**Formation energy and density of crystals that contain selenium**

Below you'll find 17 crystals that contain selenium with their formation energy and density. These are calculated values. The method was PBE, run in VASP 6.6.1. The mean atomic mass is not a result of the calculations. It follows from the formula.

| crystal | structure | formation energy (eV/atom) | density (g/cm³) | mean atomic mass (u) |
|---|---|---|---|---|
| ErTlTeSe | R3m | −1.1815 | 7.48 | 144.55 |
| SrZrAg2Se4 | Cmm2 | −1.0077 | 5.68 | 88.81 |
| Mg4Te3Se | P-43m | −0.9581 | 3.58 | 69.87 |
| TiNbTe2Se2 | Pm | −0.7661 | 5.73 | 92.32 |
| Zn6TeSeS4 | P3m1 | −0.6877 | 4.53 | 60.59 |
| MgZn2Se2S | P-3m1 | −0.6770 | 5.04 | 57.51 |
| Cd4SeS3 | P-43m | −0.6264 | 4.81 | 78.10 |
| Li2InFeSe4 | I-4m2 | −0.6147 | 4.98 | 62.55 |
| LiAsSe2 | Cc | −0.5648 | 4.40 | 59.95 |
| Pb3TeSe2 | C2/c | −0.5043 | 7.89 | 151.19 |
| Cd3PbTe2Se2 | R3m | −0.3924 | 7.19 | 119.70 |
| Cd2TeSe | Amm2 | −0.3719 | 6.26 | 107.85 |
| CdHgTeSe | I-4m2 | −0.3403 | 6.44 | 129.89 |
| GeSnSe2 | R3m | −0.3208 | 5.63 | 87.32 |
| Ge4Sn3Se7 | C2/m | −0.2954 | 5.71 | 85.67 |
| Hg3SeS2 | Cm | −0.1422 | 7.29 | 124.14 |
| Cu5TeSe2S2 | R3m | −0.1250 | 5.45 | 66.74 |

The density of Pb3TeSe2 is the highest here, 7.89 g/cm³. The density of Mg4Te3Se is the lowest, 3.58 g/cm³. Crystals with a higher density mostly have a higher mean atomic mass as well. It is a tendency, not a strict rule. Against this, MgZn2Se2S has a higher density than Mg4Te3Se (5.04 g/cm³ against 3.58 g/cm³). Its mean atomic mass, 57.51 u, is lower than that of Mg4Te3Se, 69.87 u. Mg4Te3Se has the heavier atoms on average. It still comes out less dense than MgZn2Se2S. That is because its atoms take up more room: 32.42 Å³ for Mg4Te3Se, 18.94 Å³ for MgZn2Se2S. With density being mean atomic mass over volume per atom, the volume difference carries it.